Shear modulus, maximum zone-centre phonon frequency without LO shift and bulk modulus of crystals that contain silicon

This entry holds the shear modulus, maximum zone-centre phonon frequency without LO shift and bulk modulus of 16 crystals that contain silicon, as calculated with MACE-MPA-0 in MACE 0.3.16. Unlike the other columns, the mean atomic mass is taken from the formula rather than calculated.

| crystal | mean atomic mass (u) | shear modulus (GPa) | max. phonon at Γ, no LO shift (cm⁻¹) | bulk modulus (GPa) |
|---|---|---|---|---|
| VCo2NiSi2 (Pmn2_1) | 47.28 | 66.8 | 388.47 | 195 |
| Ca2TiSiO6 (P4/mmm) | 25.21 | 126.3 | 824.49 | 194 |
| HfSiGe2O8 (C2) | 39.99 | 19.7 | 980.54 | 18 |
| SiGe (Pmna) | 50.36 | 46.2 | 418.65 | 79 |
| NiPt5SiGe2 (Pm) | 134.16 | 33.5 | 372.51 | 176 |
| Co4Ni4Si5Ge3 (Pm) | 51.80 | 75.7 | 367.43 | 167 |
| Ti7NiSi8 (Cm) | 38.65 | 64.1 | 414.08 | 139 |
| WSiGe (Fdd2) | 94.85 | 123.7 | 316.63 | 259 |
| MnCoSiGe (P2_1) | 53.65 | 97.5 | 345.58 | 152 |
| VCo4Si10 (I4/mmm) | 37.83 | 65.6 | 377.37 | 156 |
| Ru8Si7Ge (Cm) | 67.36 | 112.0 | 382.53 | 198 |
| ScTaSi2O8 (I-4) | 34.17 | 93.5 | 843.40 | 213 |
| HfWSi4 (Amm2) | 79.11 | 52.8 | 395.10 | 141 |
| Si9C (I-4m2) | 26.48 | 44.9 | 535.24 | 88 |
| HfWSi4 (F222) | 79.11 | 111.3 | 342.63 | 187 |
| Ni3PdSi4 (Amm2) | 49.35 | 62.2 | 354.45 | 166 |

Crystals with a higher mean atomic mass tend to have a lower maximum zone-centre phonon frequency without LO shift, though not in every case. HfWSi4 (Amm2) and Ni3PdSi4 go against this tendency. HfWSi4 (Amm2) has the higher mean atomic mass (79.11 u against 49.35 u), yet its maximum zone-centre phonon frequency without LO shift is higher (395.10 cm⁻¹ against 354.45 cm⁻¹). Taking the 3 crystals that contain oxygen separately, their mean maximum zone-centre phonon frequency without LO shift comes to 882.81 cm⁻¹, while the others average 385.44 cm⁻¹.